# Crystals of three elements: longitudinal speed of sound, linear thermal expansion coefficient at 300 K and entropy at 298 K

The table below lists the longitudinal speed of sound, linear thermal expansion coefficient at 300 K and entropy at 298 K of 10 crystals of three elements, calculated with PBEsol in Quantum ESPRESSO.

| crystal | longitudinal speed of sound (km/s) | linear thermal expansion at 300 K (×10⁻⁶/K) | entropy at 298 K (J/(K·mol of atoms)) |
|---|---|---|---|
| LiIn2Rh (Heusler) | 4.357 | 15 | 35 |
| BaMg2Si2 (I4/mmm) | 5.575 | 15 | 31 |
| BaLiAs (P-6m2) | 3.897 | 18 | 36 |
| ZrTaC2 (P4/mmm) | 7.386 | 6 | 18 |
| ZrNiSn (half-Heusler) | 5.503 | 8 | 31 |
| Zr3NbC4 (Pm-3m) | 8.483 | 6 | 17 |
| AlBN2 (R3m) | 11.511 | 5 | 8 |
| CdGeN2 (R3m) | 5.394 | 6 | 22 |
| CsRbBr2 (P4/mmm) | 2.432 | 41 | 57 |
| Sn3PbSe4 (Pm-3m) | 3.776 | 23 | 49 |

- We can see a general tendency here: where the longitudinal speed of sound is higher, the entropy at 298 K is mostly lower.
- Looking closely, BaMg2Si2 and CdGeN2 do not fit the pattern. The longitudinal speed of sound is 5.575 km/s for BaMg2Si2 and 5.394 km/s for CdGeN2, while the entropy at 298 K is 31 J/(K·mol of atoms) for BaMg2Si2 and 22 J/(K·mol of atoms) for CdGeN2, so the entropy at 298 K of BaMg2Si2 is higher.
- The longitudinal speed of sound is highest for AlBN2, where it reaches 11.511 km/s, and lowest for CsRbBr2, where it comes to 2.432 km/s.